**Overview of lattice parameter c and volume per atom in crystals of space group Immm that contain copper**

We ran vdW-DF-C09 calculations in SIESTA for 6 crystals of space group Immm that contain copper, and the table shows the resulting lattice parameter c and volume per atom. The mean atomic mass is not a calculated result. It follows directly from the formula.

| crystal | c (Å) | mean atomic mass (u) | volume per atom (Å³) |
|---|---|---|---|
| Sr2CuS3 | 14.88 | 55.8 | 23.051 |
| CuBiO2 | 11.25 | 76.1 | 16.383 |
| Sr2CuS2O | 14.16 | 53.2 | 19.854 |
| Ni2Cu3 | 12.42 | 61.6 | 10.902 |
| Sr2CuSO2 | 13.21 | 50.5 | 17.550 |
| Sr2CuO3 | 12.59 | 47.8 | 14.319 |

- Among the crystals in the table, Sr2CuS3 has the largest lattice parameter c at 14.88 Å, and CuBiO2 has the smallest at 11.25 Å.
- On the whole, volume per atom and lattice parameter c rise together here: a larger volume per atom usually comes with a larger lattice parameter c.
- One exception is CuBiO2. Its volume per atom is larger than that of Ni2Cu3 (16.383 Å³ against 10.902 Å³), yet its lattice parameter c is smaller (11.25 Å against 12.42 Å).
- The 3 crystals that contain sulfur have a mean lattice parameter c of 14.08 Å. The others average 12.09 Å.